Table of band gaps for crystals of space group I-4

8 crystals of space group I-4 listed. Their band gaps were calculated with vdW-DF-cx, run in SIESTA 5.4.2. Structures were relaxed beforehand with a different method, PBEsol. The mean atomic mass column comes from the formula, not from the calculations.

```
crystal      mean atomic mass (u)  band gap (eV)
Si5CN8                      18.89           2.15
ZrSi5N8                     24.55           3.26
BAsO4                       24.95           4.34
HfSi5N8                     30.78           3.37
Mg2SiSnN4                   31.43           2.27
SiGeSn2O8                   38.84           1.47
CdCuAgGeSe4                 84.04           0.00
CdCuAgSnSe4                 89.80           0.00
```

- Mean band gap for the 3 crystals that contain tin: 1.25 eV. For the rest: 2.62 eV.
- As mean atomic mass goes up, band gap mostly goes down. A few rows do not fit.
- Compare HfSi5N8 and Si5CN8. HfSi5N8 has the higher mean atomic mass, 30.78 u against 18.89 u. But its band gap is larger, 3.37 eV against 2.15 eV.